This page collects calculated minimum optical phonon frequency, elastic constant C44, formation energy and Debye temperature for 6 crystals of three elements. The calculations were carried out in CP2K 2026.2 at the PBEsol level.

```
crystal,structure,min. optical phonon at Γ (cm⁻¹),C44 (GPa),formation energy (eV/atom),elastic Debye temperature (K)
YPtP,half-Heusler,145.40,18,-1.11,209.7
Al2AsP,R3m,86.12,37,-0.50,442.0
FeNiSi4,P4/mmm,168.24,90,-0.42,524.8
NbSiBi,P4/nmm,84.99,101,-0.24,372.0
CaRu4Sb12,Im-3,26.96,31,-0.20,267.8
Si3SnC4,P-43m,219.48,190,0.12,834.0
```

For Si3SnC4, a Debye temperature of 834.0 K is calculated, which is the highest in the table. The lowest Debye temperature is that of YPtP, 209.7 K. Crystals with a higher Debye temperature tend to have a higher elastic constant C44 as well. Al2AsP and NbSiBi go against this. Although the Debye temperature of Al2AsP (442.0 K) is higher than that of NbSiBi (372.0 K), a lower elastic constant C44 is obtained for Al2AsP: 37 GPa against 101 GPa. Among the listed crystals, 3 contain silicon. Their mean Debye temperature is 576.9 K, against 306.5 K for the others.